Calculated volume per atom and density of crystals that contain cadmium

Using the unnamed code at the PBE level, we obtained the volume per atom and density of 10 crystals that contain cadmium, as listed below. Only the mean atomic mass is derived from the formula, not from the calculations.

```
crystal   structure  volume per atom (Å³)  mean atomic mass (u)  density (g/cm³)
Mg5CdS6       P-3m1                  18.4                  35.5            3.209
CdH2         P4/mmm                  12.4                  38.1            5.120
BeCd      CsCl type                  15.0                  60.7            6.737
CdSe3S         P4mm                  30.6                  76.3            4.139
CdSb2O2      P6/mmm                  22.1                  77.6            5.817
Cd2TeSe5       C2/m                  24.7                  93.4            6.272
CdSe         P6/mmm                  23.2                  95.7            6.840
CdSe           Pmma                  31.3                  95.7            5.073
Cd6Te        P4/mmm                  26.0                 114.6            7.313
Cd3I2         P-3m1                  34.4                 118.2            5.702
```

Across the table, volume per atom and mean atomic mass broadly rise together. For CdSe3S and CdSe (P6/mmm), the trend does not hold: the volume per atom is 30.6 Å³ for CdSe3S and 23.2 Å³ for CdSe (P6/mmm), whereas the mean atomic mass is 76.3 u and 95.7 u, respectively, so the mean atomic mass of CdSe3S is lower. Compared with measurement, PBE usually yields slightly larger volumes and hence slightly lower densities.